We calculated the maximum atomic spin moment and formation energy of 11 crystals that contain selenium with PBE, using GPAW 26.7.0. The table collects the results. Unlike the other columns, the mean atomic mass is taken from the formula alone.

| crystal | structure | mean atomic mass (u) | max. spin moment of an atom (μB) | formation energy (eV/atom) |
|---|---|---|---|---|
| FeAgSeO | R3m | 65 | 3.204 | -0.276 |
| TlFe3Se3 | P6_3/m | 87 | 2.022 | -0.276 |
| ZnFe2Se4 | spinel | 70 | 0.959 | -0.293 |
| VPbSe3 | P6_3/mmc | 99 | 0.693 | -0.418 |
| MnCdSe2 | R3m | 81 | 4.234 | -0.485 |
| Cr2CuSe4 | spinel | 69 | 2.668 | -0.489 |
| MgCr4Se8 | R3m | 66 | 2.722 | -0.578 |
| MgCr4CuSe8 | F-43m | 66 | 2.742 | -0.600 |
| K2FeCoSe4 | C2 | 64 | 2.751 | -0.669 |
| BaSrFeBiSe6 | F-43m | 96 | 2.680 | -0.709 |
| Ba2CuSe3 | P-6 | 96 | 0.262 | -1.055 |

Crystals with a larger maximum atomic spin moment mostly have a lower mean atomic mass. MnCdSe2 and MgCr4Se8 go against this. MnCdSe2 has the larger maximum atomic spin moment, 4.234 μB to 2.722 μB, while its mean atomic mass of 81 u is higher than the 66 u of MgCr4Se8. The maximum atomic spin moment ranges from 0.262 μB for Ba2CuSe3 up to 4.234 μB for MnCdSe2.